### Results for crystals that contain copper: effective electron mass, transverse speed of sound and shear modulus

The effective electron mass, transverse speed of sound and shear modulus in this table rest on calculations with PBEsol in the unnamed code and cover 14 crystals that contain copper.

<table>
<tr><th>crystal</th><th>structure</th><th>electron mass (mₑ)</th><th>transverse speed of sound (km/s)</th><th>shear modulus (GPa)</th></tr>
<tr><td>ZnCuAgGeS4</td><td>I-4</td><td>0.09</td><td>2.430</td><td>28</td></tr>
<tr><td>Ga4Cu2P2SeS3</td><td>C2</td><td>0.10</td><td>2.954</td><td>40</td></tr>
<tr><td>Ga2CuPS2</td><td>I-4m2</td><td>0.11</td><td>3.083</td><td>41</td></tr>
<tr><td>AlInCu2SeS3</td><td>P1</td><td>0.12</td><td>2.526</td><td>29</td></tr>
<tr><td>Mg2AlCuTe4</td><td>I-42m</td><td>0.14</td><td>1.895</td><td>16</td></tr>
<tr><td>Mg2AlCuSe4</td><td>I-42m</td><td>0.15</td><td>2.214</td><td>20</td></tr>
<tr><td>LiCuBrCl</td><td>P3m1</td><td>0.30</td><td>1.564</td><td>9</td></tr>
<tr><td>Al3CuP2Se2</td><td>P-4m2</td><td>0.40</td><td>3.139</td><td>36</td></tr>
<tr><td>AlInCu2O4</td><td>C2/m</td><td>0.52</td><td>3.057</td><td>55</td></tr>
<tr><td>NaLi3Cu4O4</td><td>Imm2</td><td>0.65</td><td>2.683</td><td>29</td></tr>
<tr><td>Y2ScCuAg2O6</td><td>C2</td><td>0.66</td><td>2.525</td><td>35</td></tr>
<tr><td>Cu3AgO2</td><td>R-3m</td><td>0.83</td><td>1.301</td><td>11</td></tr>
<tr><td>Ba2Cu2O3</td><td>C2/m</td><td>0.87</td><td>1.855</td><td>18</td></tr>
<tr><td>ScCuTe2</td><td>I-42d</td><td>1.52</td><td>1.119</td><td>6</td></tr>
</table>

At 55 GPa, the shear modulus of AlInCu2O4 is the highest in the table. The lowest shear modulus belongs to ScCuTe2, with 6 GPa. The shear modulus and the transverse speed of sound mostly rise together: a higher shear modulus usually comes with a higher transverse speed of sound. AlInCu2O4 runs against this trend. Its shear modulus is higher than that of Al3CuP2Se2 (55 GPa against 36 GPa), yet its transverse speed of sound is lower (3.057 km/s against 3.139 km/s). A mean shear modulus of 39 GPa holds for the 3 crystals that contain phosphorus, against 23 GPa for the rest.